## Calculated longitudinal speed of sound, elastic constant C13 and maximum zone-centre phonon frequency without LO shift of crystals that contain nickel

For 11 crystals that contain nickel, the longitudinal speed of sound, elastic constant C13 and maximum zone-centre phonon frequency without LO shift were obtained from SevenNet-0 calculations carried out with SevenNet, and the results are collected in the following table. The calculations say nothing about whether all of these crystals can be prepared, and some of them have so far existed only on paper.

```
crystal,structure,longitudinal speed of sound (km/s),C13 (GPa),"max. phonon at Γ, no LO shift (cm⁻¹)"
Al3CoNiRu,P4mm,6.483,176.07,355.5
Ni6Si2Ge,P-62m,5.584,164.59,349.1
Ni2O3,R-3c,5.433,103.37,356.0
Al3CoNiPt,P4mm,4.915,158.59,323.7
NiAgRu2,P4mm,4.748,193.46,323.8
Hf2FeNiO6,R3,4.530,83.83,601.2
Mn2Co3Ni3,P4mm,4.456,82.37,227.8
MnFeNiPd,P4mm,4.212,74.55,303.1
Ni2Pt12Ru,I4/m,3.860,208.18,165.0
InNi2AgBi,P3m1,3.412,67.17,169.1
ZnNiTe2,R3m,2.986,30.26,176.2
```

At the upper end of the range of longitudinal speeds of sound stands Al3CoNiRu with 6.483 km/s, and at the lower end ZnNiTe2 with 2.986 km/s. As a rule, those crystals whose maximum zone-centre phonon frequency without LO shift is higher also have a longitudinal speed of sound that is higher. Not every crystal fits. Hf2FeNiO6 has a higher maximum zone-centre phonon frequency without LO shift than Ni6Si2Ge (601.2 cm⁻¹ against 349.1 cm⁻¹), but a lower longitudinal speed of sound (4.530 km/s against 5.584 km/s). A further counterexample is provided by ZnNiTe2 and Ni2Pt12Ru. Although the maximum zone-centre phonon frequency without LO shift of ZnNiTe2 is higher (176.2 cm⁻¹ against 165.0 cm⁻¹), its longitudinal speed of sound is lower, at 2.986 km/s as opposed to 3.860 km/s for Ni2Pt12Ru. The 3 crystals that contain cobalt have a mean longitudinal speed of sound of 5.285 km/s, compared with 4.346 km/s for the others.